For 11 crystals of three elements, we calculated the maximum zone-centre phonon frequency without LO shift and volume per atom with PBE, using VASP. The results are collected in the table.

| crystal | structure | max. phonon at Γ, no LO shift (cm⁻¹) | volume per atom (Å³) |
|---|---|---|---|
| Pb2TeSe | R-3m | 118 | 32.4 |
| Zn2CdTe3 | Cmc2_1 | 170 | 31.6 |
| In2AsN | R3m | 455 | 22.2 |
| FeRu2Pb | Heusler | 180 | 15.7 |
| Mg2PbP2 | P-4m2 | 256 | 22.3 |
| Hg2PbP2 | P-4m2 | 180 | 24.2 |
| WSeO2 | P4/mmm | 589 | 18.4 |
| MgTiO3 | C2/c | 851 | 12.8 |
| Hg5Te3Se2 | R3m | 151 | 34.4 |
| YAgO2 | P6_3/mmc | 621 | 16.8 |
| Ga3InSb4 | R3m | 203 | 31.7 |

If you compare the volume per atom and the maximum zone-centre phonon frequency without LO shift column, you will see that a larger volume per atom mostly goes with a lower maximum zone-centre phonon frequency without LO shift. In2AsN and FeRu2Pb go against this tendency. The volume per atom is 22.2 Å³ for In2AsN and 15.7 Å³ for FeRu2Pb, so it is larger for In2AsN, but the maximum zone-centre phonon frequency without LO shift of In2AsN is higher: 455 cm⁻¹ compared with 180 cm⁻¹. Among the crystals in the table, 3 contain tellurium. Their mean volume per atom is 32.8 Å³, compared with 20.5 Å³ for all others.